The table collects calculated work function and surface energy for 7 films with (0001) faces. The method was PBEsol, and the program VASP.

\begin{tabular}{lrrrr}
\hline
crystal & crystal structure & film & work function (eV) & surface energy (J/m²) \\
\hline
InMo3Se3(0001) & P6\_3/m & 6.7 Å & 4.335 & 1.040 \\
YGa3(0001) & P6\_3/mmc & 4.5 Å & 3.780 & 1.038 \\
MoSi2(0001) & P6\_222 & 13.1 Å & 4.260 & 2.282 \\
CrSi2(0001) & P6\_222 & 10.5 Å & 4.329 & 2.170 \\
BaSn3(0001) & P6\_3/mmc & 8.1 Å & 3.555 & 0.561 \\
Li3Ga2(0001) & R-3m & 4.6 Å & 2.773 & 0.756 \\
Zr3N2(0001) & R-3c & 7.8 Å & 4.428 & 2.629 \\
\hline
\end{tabular}

No crystal in the table exceeds Zr3N2(0001) in work function, which reaches 4.428 eV there, and none falls below Li3Ga2(0001), at 2.773 eV. Crystals with a larger work function mostly have a higher surface energy as well. The tendency has exceptions. One is InMo3Se3(0001), which has a larger work function than MoSi2(0001) (4.335 eV against 4.260 eV) but a surface energy of 1.040 J/m², lower than the 2.282 J/m² of MoSi2(0001). Although InMo3Se3(0001) and CrSi2(0001) are almost alike in work function (4.335 eV against 4.329 eV), they are clearly apart in surface energy, with 1.040 J/m² and 2.170 J/m².